Band gap, effective electron mass and effective hole mass of crystals that contain tellurium

Calculated data: band gap, effective electron mass and effective hole mass of 6 crystals that contain tellurium. Method: PBE+D3(BJ). Program: GPAW 26.7.0. The mean atomic mass is not a calculated result. It follows from the formula.

```
crystal            band gap (eV)  mean atomic mass (u)  electron mass (mₑ)  hole mass (mₑ)
WMoTeSe3 (C2/m)            0.600                107.38                 0.5            1.12
W2Mo2Te3Se4S (Pm)          0.568                107.53                 0.5            1.16
Sn4TeSe4S3 (P3m1)          0.486                 84.54                 0.3            0.60
Ga6TeSe3S2 (Cm)            0.896                 70.58                 0.1            0.27
Ga8Te2Se5S (Pm)            0.586                 77.49                 0.1            0.21
In6Te4SeS (Cm)             0.411                109.20                 0.1            0.25
```

A larger band gap mostly goes with a lower mean atomic mass in this table. Compare WMoTeSe3 with Sn4TeSe4S3. WMoTeSe3 has the larger band gap (0.600 eV against 0.486 eV), but its mean atomic mass is higher (107.38 u against 84.54 u). For band gap, the top value is 0.896 eV, for Ga6TeSe3S2. The bottom value is 0.411 eV, for In6Te4SeS. Measured band gaps are usually larger than those from PBE+D3(BJ).